Table of birefringence and elastic constant C13 for crystals that contain scandium

For each of 11 crystals that contain scandium, the table gives birefringence and elastic constant C13. The values come from calculations with PBEsol, carried out in VASP 6.6.1.

```
crystal    structure  birefringence, extraordinary less ordinary index  C13 (GPa)
ScGaBi2O6        R-3                                           -0.2062       48.4
Sc2GaInO6        R-3                                           -0.1403       77.9
Sc2CuAgO4      P-6m2                                           -0.1329       98.8
ScTaO4         I-4m2                                           -0.0864      123.9
Sc2BiBrO4     P4/mmm                                           -0.0844       61.2
LuYScAlO6         R3                                           -0.0782      110.7
Sc2GaInO6         R3                                           -0.0736      121.0
Li2ScInO4      I-4m2                                           -0.0072       78.1
ScAsO4           I-4                                            0.0048        6.7
ScPO4       I4_1/amd                                            0.1398      120.1
ScNO4       I4_1/amd                                            0.2952      104.6
```

The elastic constant C13 is highest for ScTaO4 (123.9 GPa) and lowest for ScAsO4 (6.7 GPa). The data give no consistent trend of birefringence with elastic constant C13. For Sc2GaInO6 (R3) and ScPO4, the elastic constant C13 is 121.0 GPa and 120.1 GPa respectively, nearly the same, whereas the birefringence is -0.0736 and 0.1398.